Listed here are 17 crystals that contain oxygen with their minimum optical phonon frequency and minimum direct gap, all calculated with LDA using VASP.

| crystal | structure | min. optical phonon at Γ (cm⁻¹) | minimum direct gap (eV) |
|---|---|---|---|
| ZrTiCd2S2O4 | I4mm | -170 | 0.79 |
| BaCaHf2O6 | P4/mmm | -143 | 3.77 |
| LiScO2 | P6_3/mmc | -134 | 3.84 |
| ScTaO4 | P-4m2 | -114 | 2.89 |
| Sr2HfTiO6 | P4mm | -111 | 2.62 |
| BaCaHf2O6 | Amm2 | -98 | 3.92 |
| Ba2LaTaO6 | R-3 | 35 | 3.80 |
| GaInCu2O4 | P2/m | 40 | 0.81 |
| Na2TaNbO6 | R3 | 85 | 2.72 |
| RbScO2 | R-3m | 97 | 3.52 |
| La2SO2 | P-3m1 | 109 | 3.11 |
| Li2HfMoO6 | R-3 | 110 | 2.43 |
| YScTa2O8 | C2 | 120 | 3.80 |
| InCuO2 | R-3m | 129 | 0.84 |
| LiO | P6_3/mmc | 137 | 2.21 |
| CeSO | half-Heusler | 149 | 1.26 |
| BeO | P4_2/mnm | 181 | 7.42 |

Of the crystals listed, BeO has the largest minimum direct gap (7.42 eV) and ZrTiCd2S2O4 the smallest minimum direct gap (0.79 eV). In this table the minimum direct gap and the minimum optical phonon frequency show no clear relation. Compare BaCaHf2O6 (P4/mmm) and Ba2LaTaO6: the minimum direct gap differs little (3.77 eV against 3.80 eV), while the minimum optical phonon frequency differs markedly (-143 cm⁻¹ against 35 cm⁻¹). In the table of phonon frequencies, negative values denote imaginary frequencies, which indicate that the structure is not stable in this form.